# Comparing crystals of space group P-6m2 that contain vanadium by minimum optical phonon frequency, elastic constant C12 and elastic constant C44

Below you will find 11 crystals of space group P-6m2 that contain vanadium. Their minimum optical phonon frequency, elastic constant C12 and elastic constant C44 were calculated with SevenNet-0, and SevenNet was the program used.

```
crystal  min. optical phonon at Γ (cm⁻¹)  C12 (GPa)  C44 (GPa)
Zr2V                                 −82       89.2       17.0
Hf2V                                 −79       99.1       15.8
Ti2V                                 −94      101.7       11.1
Ta3V2N5                               43      207.9       24.5
VWC2                                 118      240.8      112.0
VMo2N3                                80      242.9       60.3
V2W3C5                                57      243.4      107.0
TiV2CN2                               40      253.6        4.1
Ta2VN3                                86      265.7       73.3
VCr2N3                               136      304.9       89.9
TaVN2                                 45      354.1       37.8
```

As a general pattern, the elastic constant C44 tends to be higher where the minimum optical phonon frequency is higher. Some crystals may not follow it. Exceptions do occur, such as TiV2CN2 compared with Zr2V. With 40 cm⁻¹ against −82 cm⁻¹, TiV2CN2 has the higher minimum optical phonon frequency, but its elastic constant C44 (4.1 GPa) is lower than that of Zr2V (17.0 GPa). No steady trend appears in Ti2V 11.1 GPa, Zr2V 17.0 GPa, Hf2V 15.8 GPa. Going down the group for the one element that changes, the elastic constant C44 goes up at some steps and down at others. Some phonon frequencies in a table like this one can be negative. By convention these stand for imaginary frequencies, which show that the structure is not stable in this form.